# Crystals of space group I4/m that contain tellurium: calculated volume per atom, lattice parameter c and band gap

The following table summarises volume per atom, lattice parameter c and band gap for 7 crystals of space group I4/m that contain tellurium. The values were computed in CP2K 2026.2 at the LDA level. With LDA, band gaps are usually found to be smaller than measured values.

```
crystal	volume per atom (Å³)	c (Å)	band gap (eV)
Tl2Te5	33.263	7.40	0.000
In2Te5	32.836	7.27	0.735
Ga2Te5	29.952	6.80	0.740
B2Te5	25.307	6.07	0.608
Sn5TeS4	24.653	5.84	0.000
Cd5TeS4	20.954	5.55	0.000
Mg5TeS4	19.000	5.36	1.798
```

- When sorted by the lattice parameter c, the crystals stand in exactly the same order as when sorted by the volume per atom, without exception.
- With one element moved down its group and the rest kept, the lattice parameter c grows step by step (Ga2Te5 6.80 Å, In2Te5 7.27 Å, Tl2Te5 7.40 Å).
- A mean lattice parameter c of 5.58 Å is obtained for the 3 crystals that contain sulfur, compared with 6.88 Å for the rest.